**Lattice parameter c, band gap and mean nearest-neighbour distance for a set of crystals of space group Cm that contain oxygen**

So far, 7 crystals of space group Cm that contain oxygen have been calculated with PBE+D3(BJ) in SIESTA, and their lattice parameter c, band gap and mean nearest-neighbour distance are listed in the table.

| crystal | c (Å) | band gap (eV) | mean nearest-neighbour distance (Å) |
|---|---|---|---|
| GaInO3 | 6.53 | 0.96 | 1.99 |
| MgZn3O4 | 7.70 | 1.52 | 1.98 |
| Ga3InO6 | 6.01 | 1.53 | 1.91 |
| Al2GaInO6 | 5.86 | 2.03 | 1.88 |
| LuAlGa2O6 | 5.98 | 2.56 | 1.88 |
| AlGaO3 | 5.77 | 3.00 | 1.84 |
| Al3InO6 | 5.87 | 2.92 | 1.83 |

- With some exceptions, the crystals whose mean nearest-neighbour distance is larger show a smaller band gap.
- For AlGaO3 and Al3InO6, things go the other way: AlGaO3 leads in mean nearest-neighbour distance with 1.84 Å against 1.83 Å, but its band gap is larger, at 3.00 eV compared with 2.92 eV.
- Among these crystals, GaInO3 has the largest mean nearest-neighbour distance (1.99 Å) and Al3InO6 the smallest (1.83 Å).